This table reports calculated volume per atom and density for 11 elemental crystals. The calculations used r2SCAN in the unnamed plane-wave code.

| crystal | structure | volume per atom (Å³) | density (g/cm³) |
|---|---|---|---|
| Pb | diamond | 42.0 | 8.2 |
| La | bcc | 38.5 | 6.0 |
| Bi | C2/m | 35.4 | 9.8 |
| Bi | P3_121 | 34.4 | 10.1 |
| Tl | fcc | 29.8 | 11.4 |
| Sn | bcc | 26.8 | 7.4 |
| In | R-3m | 26.4 | 7.2 |
| Al | I4/mmm | 16.4 | 2.7 |
| Ir | bcc | 14.7 | 21.7 |
| Ni | bcc | 10.4 | 9.3 |
| Be | I4/mmm | 7.8 | 1.9 |

Sorting the crystals by volume per atom does not produce any clear ordering in density. Dividing the mean atomic mass in u by the volume per atom in Å³ and multiplying by 1.6605 gives the density in g/cm³. The volume per atom ranges from 7.8 Å³ for Be to 42.0 Å³ for Pb.